Crystals that contain titanium compared by density and mean nearest-neighbour distance

Calculated values of density and mean nearest-neighbour distance for 10 crystals that contain titanium are collected in the table. The calculations used r2SCAN+D3(BJ) in VASP. Unlike the other columns, the mean atomic mass comes from the formula, not from the calculations.

```
crystal     structure  density (g/cm³)  mean atomic mass (u)  mean nearest-neighbour distance (Å)
TiSe2             R3m             5.18                    69                                2.566
HfTi4Se7S3       P3m1             5.21                    68                                2.519
TiWS4             R3m             5.43                    60                                2.413
HfTiTe4          P2/m             7.08                   123                                2.801
TiTeSe         P2_1/m             5.70                    85                                2.613
Ti3TeSe5         P3m1             5.42                    74                                2.569
Ti2CS2         I4/mmm             3.27                    34                                2.229
HfTiS4          P-3m1             4.75                    59                                2.479
TiBrO            Pmmn             4.46                    48                                2.195
HfTiSe4         P-3m1             6.39                    90                                2.608
```

As a rule, a larger mean nearest-neighbour distance goes with a higher mean atomic mass in this table. TiTeSe runs against this: its mean nearest-neighbour distance is larger than that of HfTiSe4 (2.613 Å against 2.608 Å), yet its mean atomic mass, 85 u, is lower than the 90 u of HfTiSe4.